**Crystals with the Heusler structure compared by Fermi velocity and net spin moment per atom**

Below are the Fermi velocity and net spin moment per atom of 9 crystals with the Heusler structure. They come from LDA calculations in Quantum ESPRESSO. All geometries had been optimized with PBEsol before this work. The mean atomic mass is not a calculated result. It follows from the formula.

```
crystal,mean Fermi velocity (×10⁵ m/s),mean atomic mass (u),net moment per atom (μB)
MnAlPt2,5.96,118.02,1.02
MnPd2Ge,5.26,85.10,1.00
MnPd2Sb,5.21,97.38,1.05
MnNi2Sb,4.52,73.52,0.96
MnBe2Co,4.52,32.97,0.74
CrBe2Co,3.14,32.24,0.54
VMn2Si,2.47,47.23,0.00
MnAlCo2,1.50,49.95,1.00
MnAlFe2,1.10,48.40,0.51
```

A trend links the two properties. When the net spin moment per atom is larger, the mean atomic mass is usually higher as well. An exception is MnBe2Co. Its net spin moment per atom of 0.74 μB is larger than the 0.51 μB of MnAlFe2. Its mean atomic mass of 32.97 u is lower than the 48.40 u of MnAlFe2. The largest net spin moment per atom in the table belongs to MnPd2Sb (1.05 μB). The smallest net spin moment per atom belongs to VMn2Si (0.00 μB).